Point defects in crystals that contain platinum: density of states near the Fermi level and defect formation energy

Calculated values of density of states near the Fermi level and defect formation energy for 20 point defects in crystals that contain platinum are collected in the table. The calculations used r2SCAN in VASP.

| crystal | crystal structure | defect | DOS within 0.4 eV of the Fermi level (states/eV per atom) | defect formation energy (eV) |
|---|---|---|---|---|
| Pt | fcc | Pt interstitial, cell of 28 atoms | 1.30 | 8.1 |
| NbPt2Si3 | Pmc2_1 | Si vacancy (next to 1 Nb, 5 Pt and 2 Si), cell of 23 atoms | 0.42 | 2.7 |
| Hf2PtIrSi2 | Pmc2_1 | Si-on-Ir antisite, cell of 24 atoms | 0.36 | 2.3 |
| TiPt | Pmma | Ti vacancy, cell of 31 atoms | 0.89 | 2.3 |
| SrPt2 | cubic Laves | Pt vacancy, cell of 23 atoms | 0.50 | 2.1 |
| Pd2PtIrSi4 | Pm | Pd vacancy (next to 2 Pd, 2 Pt and 6 Si), cell of 31 atoms | 0.22 | 2.1 |
| TiPt3Si4 | Pm | Si vacancy (site 3 of 4), cell of 31 atoms | 0.46 | 1.8 |
| MnPtSb | half-Heusler | Pt-on-Sb antisite, cell of 24 atoms | 0.34 | 1.7 |
| NaPt3B | P6/mmm | Na vacancy (14-fold site), cell of 29 atoms | 0.28 | 1.7 |
| PdPtSi | I-4m2 | Pd vacancy, cell of 23 atoms | 0.37 | 1.6 |
| Al5Co4Pt | P4/mmm | Co vacancy (site 2 of 2), cell of 39 atoms | 0.38 | 1.4 |
| ZnCuAgPt | Pmm2 | Zn vacancy, cell of 31 atoms | 0.32 | 1.2 |
| La3Pt3Bi4 | I-43d | Pt vacancy, cell of 39 atoms | 0.75 | 1.2 |
| Al3NiCuPt | P4mm | Al-on-Cu antisite, cell of 24 atoms | 0.29 | 1.2 |
| Nb2PtRu | P4/mmm | Nb-on-Pt antisite, cell of 32 atoms | 0.72 | 1.0 |
| MnPt7 | Fm-3m | O interstitial, cell of 33 atoms | 0.94 | 1.0 |
| Pt8Si5Ge3 | Cm | Ge-on-Si antisite (next to 1 Ge, 6 Pt and 1 Si), cell of 32 atoms | 0.24 | 0.4 |
| PtBiTe | P2_13 | Te-on-Bi antisite, cell of 24 atoms | 0.46 | 0.3 |
| Ga3Pt5 | Cmmm | Pt vacancy (next to 6 Ga and 6 Pt), cell of 31 atoms | 0.31 | 0.2 |
| CaScPt4 | F-43m | Sc-on-Ca antisite, cell of 24 atoms | 0.61 | -0.4 |

The Pt interstitial in Pt shows the highest defect formation energy here (8.1 eV), the Sc-on-Ca antisite in CaScPt4 the lowest (-0.4 eV). The density of states near the Fermi level does not follow the defect formation energy in any clear way across these crystals. For these energies, the defects are neutral and the pure elements serve as the source and sink of atoms.